The table lists the maximum zone-centre phonon frequency without LO shift, volume per atom and static permittivity of 14 crystals that contain aluminium. We calculate all values with PBE in Quantum ESPRESSO 7.5.

| crystal | structure | max. phonon at Γ, no LO shift (cm⁻¹) | volume per atom (Å³) | static relative permittivity |
|---|---|---|---|---|
| GaAlP2 | P-4m2 | 424.50 | 20.84 | 11.6 |
| Al2AsP | P3m1 | 404.39 | 22.16 | 11.0 |
| Al3AsP2 | P3m1 | 426.93 | 21.72 | 10.8 |
| AlN | P6_3/mmc | 682.38 | 10.00 | 34.2 |
| Al2SeS | Pmn2_1 | 458.31 | 25.51 | 9.3 |
| Sr2TaAlO6 | Fm-3m | 834.19 | 12.13 | 27.5 |
| AlCl3 | R-3c | 349.84 | 21.20 | 13.2 |
| AlBN2 | Cm | 1119.30 | 8.25 | 10.8 |
| AlHO2 | Pmn2_1 | 2508.40 | 7.27 | 10.6 |
| Al4AsP3 | P-43m | 414.78 | 21.50 | 10.7 |
| AlB2N3 | Cm | 1287.11 | 8.83 | 8.6 |
| Al3GaAs2P2 | Pmm2 | 432.34 | 22.18 | 11.8 |
| Al2O3 | R-3 | 709.96 | 9.26 | 10.0 |
| Al2CS | R3m | 723.75 | 15.72 | 11.2 |

AlHO2 has the highest maximum zone-centre phonon frequency without LO shift in the table (2508.40 cm⁻¹), and AlCl3 has the lowest maximum zone-centre phonon frequency without LO shift (349.84 cm⁻¹). Most crystals follow one pattern here: the higher the maximum zone-centre phonon frequency without LO shift, the smaller the volume per atom. Al2SeS does not follow this trend. Its maximum zone-centre phonon frequency without LO shift is higher than that of AlCl3 (458.31 cm⁻¹ against 349.84 cm⁻¹), but its volume per atom is larger (25.51 Å³ against 21.20 Å³). Likewise, Al3GaAs2P2 does not follow the tendency when we compare it with Al4AsP3. Its maximum zone-centre phonon frequency without LO shift is higher, 432.34 cm⁻¹ against 414.78 cm⁻¹, but its volume per atom is larger, 22.18 Å³ against 21.50 Å³. The 3 crystals that contain oxygen have a mean maximum zone-centre phonon frequency without LO shift of 1350.85 cm⁻¹, while the others average 611.24 cm⁻¹.